In this example we look at 7 films with (110) faces that contain selenium. For each of them the table gives the band gap, electron affinity and ionisation energy, all calculated with PBE using PySCF. The structures used here were not relaxed with the same method but had been relaxed beforehand with PBEsol.

\begin{tabular}{lrrrrr}
\hline
crystal & crystal structure & film & band gap (eV) & electron affinity (eV) & ionisation energy (eV) \\
\hline
ZnSe(110) & zinc blende & 4.0 Å & 2.627 & 3.043 & 5.7 \\
Sb4Te3Se3(110) & P-1 & 7.0 Å & 0.669 & 4.254 & 4.9 \\
CdSe(110) & zinc blende & 10.7 Å & 1.352 & 4.224 & 5.6 \\
Pb3TeSeS(110) & I4mm & 9.3 Å & 0.727 & 3.663 & 4.4 \\
GeSnTeSe(110) & P4mm & 8.9 Å & 0.477 & 3.955 & 4.4 \\
PbSe(110) & rock salt & 13.1 Å & 0.800 & 3.817 & 4.6 \\
Pb3TeSe2(110) & I4/mmm & 9.3 Å & 0.620 & 3.772 & 4.4 \\
\hline
\end{tabular}

- There is a clear trend between the ionisation energy and the band gap. On the whole, the crystals with a higher ionisation energy also show a larger band gap.
- Not every pair follows the trend, however. Sb4Te3Se3(110) has a higher ionisation energy than Pb3TeSeS(110), with 4.9 eV compared with 4.4 eV, but its band gap of 0.669 eV is smaller than the 0.727 eV of Pb3TeSeS(110).
- The mean ionisation energy is 4.5 eV for the 4 crystals that contain tellurium and 5.3 eV for the crystals that remain.